## Computed density and mean nearest-neighbour distance for crystals that contain scandium

Below are calculated values for 8 crystals that contain scandium. The table gives the density and mean nearest-neighbour distance, computed with PBE in SIESTA.

\begin{tabular}{lrrr}
\hline
crystal & structure & density (g/cm³) & mean nearest-neighbour distance (Å) \\
\hline
La2ScBiO6 & Fm-3m & 6.64 & 2.251 \\
Y2Sc5N7 & C2/m & 4.75 & 2.255 \\
YSc2AlN4 & Pmmm & 4.64 & 2.196 \\
ScPO4 & I4\_1/amd & 3.58 & 1.666 \\
Sc3AlN & Pm-3m & 3.37 & 2.396 \\
Li2ScSbS4 & C2/m & 3.28 & 2.649 \\
Li6LaSc & R-3m & 2.04 & 2.900 \\
KLi6Sc & R-3m & 0.96 & 2.997 \\
\hline
\end{tabular}

The density is highest for La2ScBiO6 (6.64 g/cm³) and lowest for KLi6Sc (0.96 g/cm³). The density and the mean nearest-neighbour distance tend to move in opposite directions. A higher density usually comes with a smaller mean nearest-neighbour distance. La2ScBiO6 and ScPO4 go against this. La2ScBiO6 has a higher density (6.64 g/cm³ against 3.58 g/cm³), yet its mean nearest-neighbour distance is larger (2.251 Å against 1.666 Å).

Not every crystal here is known to exist. Some are only hypothetical, and the calculations cannot tell which can be made.